Computed minimum direct gaps of crystals that contain fluorine

Below you will find minimum direct gaps of 9 crystals that contain fluorine. The numbers come from LDA calculations run in FLEUR MaX-R8.1. Structural relaxation was done separately and earlier, with PBE+D3(BJ). The average atomic mass needs no calculation of this kind, since the formula fixes it.

```
crystal     structure  minimum direct gap (eV)  mean atomic mass (u)
CdF2           rutile                      2.6                  50.1
MoAsF             R3m                      1.3                  63.3
PbF4           I4/mmm                      2.1                  56.6
Rb4SrSe2F2     P4/mmm                      1.1                  69.5
NbF5             I4/m                      4.4                  31.3
LiLuH2F2          R3m                      3.6                  37.0
BaSnF4         P4/nmm                      3.5                  55.3
YF3              Immm                      7.0                  36.5
Na4SrSe2F2     P4/mmm                      1.3                  41.7
```

In most cases a higher mean atomic mass goes along with a smaller minimum direct gap. Compare BaSnF4 with Na4SrSe2F2: BaSnF4 has the higher mean atomic mass, 55.3 u against 41.7 u, and still its minimum direct gap is larger, 3.5 eV against 1.3 eV.